Crystals with the fcc structure and their transverse speed of sound and lattice parameter a

This table collects calculated transverse speed of sound and lattice parameter a for 6 crystals with the fcc structure, obtained with revPBE as implemented in SIESTA.

| crystal | transverse speed of sound (km/s) | a (Å) |
|---|---|---|
| Au | 1.1 | 4.2076 |
| Pt | 1.6 | 3.9822 |
| Ag | 1.6 | 4.2054 |
| Cu | 2.3 | 3.6624 |
| Ni | 3.0 | 3.5458 |
| Co | 3.1 | 3.5474 |

Of all entries, Co has the highest transverse speed of sound (3.1 km/s) and Au the lowest (1.1 km/s). On the whole, the lattice parameter a runs against the transverse speed of sound, with a higher transverse speed of sound usually accompanied by a smaller lattice parameter a. Compared with Ni, Co has the higher transverse speed of sound (3.1 km/s against 3.0 km/s), but its lattice parameter a, 3.5474 Å, is larger than the 3.5458 Å of Ni.